### Results: formation energy, minimum optical phonon frequency and minimum direct gap of crystals that contain gallium

For 11 crystals that contain gallium, the formation energy, minimum optical phonon frequency and minimum direct gap were computed with r2SCAN+D3(BJ) using the unnamed code, and the results are collected in the following table.

```
crystal,structure,formation energy (eV/atom),min. optical phonon at Γ (cm⁻¹),minimum direct gap (eV)
Sc3ZnGaCdO8,R3m,-2.852,114.55,3.332
GaInO3,Cmc2_1,-1.920,73.06,2.315
ZnGaIn3CdO8,R3m,-1.778,84.49,1.855
YScGaN3,P3m1,-1.429,95.13,2.185
ScGaAu2S4,P-3m1,-0.999,20.43,1.278
GaInSeS2,Cmc2_1,-0.828,39.48,2.112
Ga3InS4,P3m1,-0.794,22.33,1.796
GaSe,R3m,-0.683,59.50,1.464
Ga3InSe4,P3m1,-0.659,18.37,1.158
GaInSe2,R3m,-0.645,48.85,0.908
AlGaInAs3,Imm2,-0.454,61.27,1.057
```

Of the crystals listed, Sc3ZnGaCdO8 has the largest minimum direct gap, 3.332 eV, and GaInSe2 has the smallest minimum direct gap, 0.908 eV. In general, the minimum direct gap is smaller where the formation energy is higher.

This does not hold for Ga3InS4 compared with ScGaAu2S4. With a higher formation energy, -0.794 eV/atom versus -0.999 eV/atom, Ga3InS4 nonetheless has a larger minimum direct gap, 1.796 eV versus 1.278 eV. For the subset of 3 crystals that contain oxygen, the average minimum direct gap amounts to 2.501 eV, whereas the other crystals average 1.495 eV.